The Fermi velocity and density of states near the Fermi level of crystals that contain nitrogen

This table collects calculated Fermi velocity and density of states near the Fermi level for 14 crystals that contain nitrogen. The calculations were carried out in SIESTA 5.4.2 with LDA. Before these calculations, the structures were relaxed using a different method, PBEsol. Unlike the other columns, the mean atomic mass comes straight from the formula rather than from the calculations.

```
crystal  structure  mean Fermi velocity (×10⁵ m/s)  DOS within 0.2 eV of the Fermi level (states/eV per atom)  mean atomic mass (u)
AlGaPN         R3m                           5.259                                                       0.15                  35.4
HfWN2        P-6m2                           2.752                                                       0.18                  97.6
VWCN          P3m1                           2.762                                                       0.21                  65.2
GaSbPN        P3m1                          11.693                                                       0.26                  59.1
Hf2CN        P-3m1                           5.526                                                       0.29                  95.7
Ti2CN       P4/mmm                           6.093                                                       0.31                  30.4
HfNbCN         R3m                           6.829                                                       0.32                  74.4
TiWN          P3m1                           5.465                                                       0.40                  81.9
ZrHfGeN        R3m                           6.004                                                       0.42                  89.1
HfVCN          R3m                           4.109                                                       0.44                  63.9
MoN        WC type                           6.367                                                       0.53                  55.0
Ta2CN         P3m1                           3.494                                                       0.58                  97.0
TaMoCN      P4/mmm                           5.642                                                       0.60                  75.7
CrN      NiAs type                           3.653                                                       0.70                  33.0
```

No clear trend links the density of states near the Fermi level to the Fermi velocity in this set of results. The density of states near the Fermi level ranges from 0.15 states/eV per atom for AlGaPN up to 0.70 states/eV per atom for CrN.